Ionisation energy and minimum direct gap of films that contain arsenic: calculated values

Listed below are the ionisation energy and minimum direct gap of 9 films that contain arsenic. All values were calculated at the optB88-vdW level, with SIESTA used throughout. The crystal structures had been relaxed beforehand with PBE.

| crystal | crystal structure | film | ionisation energy (eV) | minimum direct gap (eV) |
|---|---|---|---|---|
| SrZn2As2(11-20) | P-3m1 | 6.4 Å | 3.9 | 0.7 |
| BaGa2As2(010) | P2_1/c | 20.2 Å | 4.2 | 0.8 |
| AlGa2As2N(010) | Imm2 | 7.7 Å | 4.5 | 0.2 |
| In2SbAs(100) | P-4m2 | 11.4 Å | 4.7 | 0.4 |
| Ga2SbAs(11-20) | R3m | 8.5 Å | 4.8 | 0.8 |
| AlGa2SbAs2(11-20) | P3m1 | 6.3 Å | 5.0 | 0.5 |
| In2AsP(110) | I-42d | 6.4 Å | 5.1 | 0.9 |
| AlGa2As3(010) | Imm2 | 12.2 Å | 5.2 | 1.2 |
| GaInAs2(11-20) | P3m1 | 4.2 Å | 5.5 | 1.8 |

Where the minimum direct gap is larger, the ionisation energy is mostly higher too. A departure from this tendency is seen for BaGa2As2(010) and AlGa2SbAs2(11-20). Although the minimum direct gap of BaGa2As2(010) (0.8 eV) is larger than that of AlGa2SbAs2(11-20) (0.5 eV), its ionisation energy is lower, at 4.2 eV against 5.0 eV.